The volume per atom and effective electron mass of crystals that contain silver

The table lists the volume per atom and effective electron mass of 11 crystals that contain silver, calculated with r2SCAN in VASP.

```
crystal,volume per atom (Å³),electron mass (mₑ)
TiAlAgTe4 (I-4),32.980,0.8
Ag3PS3 (R3c),21.143,0.5
GaInAg2O4 (P-3m1),13.384,0.3
Al2CuAgTe4 (Aem2),29.139,0.2
Al4AgAu3O8 (Imm2),11.097,0.6
CdAg2SnS4 (Ama2),24.604,0.1
AgHgPS3 (Cc),22.091,0.5
Ag3SCl (R3),21.561,0.2
Sr2AgAuO4 (C2/m),15.685,1.3
AgPO3 (R-3),10.527,0.4
Sc4CuAg3O8 (R-3m),13.618,0.6
```

With 32.980 Å³, the volume per atom of TiAlAgTe4 is the largest in the table. The volume per atom of AgPO3, 10.527 Å³, is the smallest. Sorting the crystals by volume per atom leaves the effective electron mass without any clear order, so the two appear unrelated in this set. A mean volume per atom of 12.862 Å³ is found for the 5 crystals that contain oxygen, against 25.253 Å³ for the remaining ones.